### Crystals with the cubic perovskite structure that contain oxygen: band gaps

This table covers 7 crystals with the cubic perovskite structure that contain oxygen. Their band gaps were calculated in FLEUR MaX-R8.1 at the PBE level. Mean atomic mass is set by the formula alone and is not a calculated quantity. As is usual for PBE, the calculated band gaps are likely smaller than measured ones.

```
crystal,mean atomic mass (u),band gap (eV)
NaNbO3,32.8,1.65
KNbO3,36.0,1.53
RbNbO3,45.3,1.45
AlSbO3,39.3,1.16
TiInO3,42.1,0.00
SrNbO3,45.7,0.00
NdGaO3,52.4,0.00
```

On the whole, entries whose mean atomic mass is higher show a smaller band gap. Compare RbNbO3 and AlSbO3: RbNbO3 has the higher mean atomic mass, 45.3 u against 39.3 u, yet its band gap of 1.45 eV is larger than the 1.16 eV found for AlSbO3. For RbNbO3 and SrNbO3, the mean atomic mass barely differs (45.3 u, 45.7 u), while the band gap does (1.45 eV, 0.00 eV).